Density, Fermi velocity and volume per atom of crystals of space group R-3m

Here we look at 8 crystals of space group R-3m. For each one, r2SCAN calculations in VASP gave the density, Fermi velocity and volume per atom shown in the table.

```
crystal,density (g/cm³),mean Fermi velocity (×10⁵ m/s),volume per atom (Å³)
ZrNbN2,7.752,8.41,11.4
MgGeSb2,5.669,7.57,24.9
RuWN2,13.006,5.28,10.0
RuMo,11.170,5.87,14.6
ThPb,12.000,5.17,30.4
Ta2GeC,12.850,5.83,14.4
CuSbTe2,7.136,8.15,25.6
Al3Pt,7.362,7.70,15.6
```

There is a clear tendency in the table. Crystals whose Fermi velocity is higher usually have a density that is lower. An exception is ZrNbN2: its Fermi velocity is higher than that of MgGeSb2 (8.41 ×10⁵ m/s against 7.57 ×10⁵ m/s), yet its density is higher (7.752 g/cm³ against 5.669 g/cm³). The Fermi velocity ranges from 5.17 ×10⁵ m/s for ThPb up to 8.41 ×10⁵ m/s for ZrNbN2.